Films that contain cadmium, calculated ionisation energy and band gap

Calculations with HSE06@PBE in GPAW gave the ionisation energy and band gap shown here. The set covers 12 films that contain cadmium. Geometry relaxation was done separately, using PBEsol.

| crystal | crystal structure | film | ionisation energy (eV) | band gap (eV) |
|---|---|---|---|---|
| CaCd2Sb2(10-11) | P-3m1 | 14.2 Å | 4.60 | 1.0 |
| CdTe(110) | zinc blende | 11.4 Å | 5.63 | 2.0 |
| Cd2PCl(11-20) | – | 9 Å, P at the surface | 5.80 | 1.7 |
| Cd2TeSe(110) | – | 9 Å, Se at the surface | 5.90 | 1.8 |
| ZnCdSe2(11-20) | R3m | 10.3 Å | 6.25 | 2.3 |
| Cd2SeS(11-20) | P3m1 | 6.3 Å | 6.53 | 2.7 |
| CdHgS2(100) | Pmn2_1 | 6.2 Å | 6.55 | 2.5 |
| ZnCd2SeS2(100) | Imm2 | 4.1 Å | 6.55 | 3.2 |
| Zn2CdHgS4(11-20) | P3m1 | 5.9 Å | 6.70 | 3.0 |
| CdS(11-20) | wurtzite | 12.4 Å | 6.73 | 2.6 |
| MgCd2S3(11-20) | P3m1 | 4.1 Å | 6.89 | 3.5 |
| CdSO4(100) | Pmn2_1 | 13.0 Å | 9.02 | 4.9 |

A higher ionisation energy usually goes with a larger band gap in this table. The trend fails for CdS(11-20) against ZnCd2SeS2(100). Ionisation energy: 6.73 eV and 6.55 eV. Band gap: 2.6 eV and 3.2 eV. The band gap of CdS(11-20) is smaller despite the higher ionisation energy.